**Maximum atomic spin moment and maximum gap near the Fermi level across point defects in crystals that contain oxygen**

Below are maximum atomic spin moment and maximum gap near the Fermi level of 10 point defects in crystals that contain oxygen, calculated with DSH using VASP 6.6.1. The crystal structures used here were relaxed with r2SCAN first.

| crystal | crystal structure | defect | max. spin moment of an atom (μB) | max. gap near the Fermi level (eV) |
|---|---|---|---|---|
| SrO | rock salt | As-doped, cell of 32 atoms | 0.4 | 3.4 |
| ZnO | wurtzite | Rh-doped, cell of 36 atoms | 2.3 | 2.5 |
| LaVO4 | I4_1/amd | Ti-doped, cell of 36 atoms | 0.2 | 4.4 |
| LiNbO3 | R-3 | Ni-doped, cell of 40 atoms | 1.8 | 5.6 |
| BaZrO3 | cubic perovskite | Br-doped, cell of 40 atoms | 0.1 | 4.4 |
| BiFeO3 | R3c | Te-doped, cell of 30 atoms | 4.3 | 1.8 |
| YGaO3 | P6_3cm | Cd-doped, cell of 30 atoms | 0.3 | 3.6 |
| TaInO4 | P2/c | Zn-doped, cell of 24 atoms | 0.2 | 5.2 |
| ZrSiO4 | I4_1/a | Ga-doped, cell of 60 atoms | 0.1 | 6.3 |
| AlAgSiO4 | I-4 | Sn-doped, cell of 35 atoms | 0.3 | 3.2 |

- The maximum gap near the Fermi level ranges from 1.8 eV for Te-doped BiFeO3 to 6.3 eV for Ga-doped ZrSiO4.
- The maximum gap near the Fermi level and the maximum atomic spin moment tend to move in opposite directions: larger maximum gap near the Fermi level, smaller maximum atomic spin moment.
- One exception is Ni-doped LiNbO3. Its maximum gap near the Fermi level is larger than that of Ti-doped LaVO4 (5.6 eV vs 4.4 eV), but its maximum atomic spin moment is larger (1.8 μB vs 0.2 μB).